This table contains calculated formation energy and density of states near the Fermi level for 14 crystals of space group Pmn2_1. Method: PBE. Code: GPAW.

| crystal | formation energy (eV/atom) | DOS within 0.2 eV of the Fermi level (states/eV per atom) |
|---|---|---|
| TiMoN | −0.89 | 0.55 |
| ScNbB2 | −0.63 | 0.59 |
| ZrPtGe2 | −0.57 | 0.41 |
| TiIrSi2 | −0.56 | 0.53 |
| CoSbS | −0.36 | 0.18 |
| TiNiGe2 | −0.33 | 0.49 |
| CoNiGe2 | −0.27 | 0.39 |
| NiCuPdSn | −0.21 | 0.51 |
| NiAuSi2 | −0.08 | 0.36 |
| CuAg2Sn | 0.03 | 0.28 |
| CoCuSn2 | 0.04 | 0.50 |
| TiCu2Mo | 0.16 | 1.13 |
| WBiP | 0.28 | 0.55 |
| Co2TeC | 0.28 | 0.65 |

Averaged over the 4 crystals that contain copper, the formation energy is 0.01 eV/atom. The average over the others is −0.31 eV/atom. Within this set, the density of states near the Fermi level gives no useful indication of the formation energy.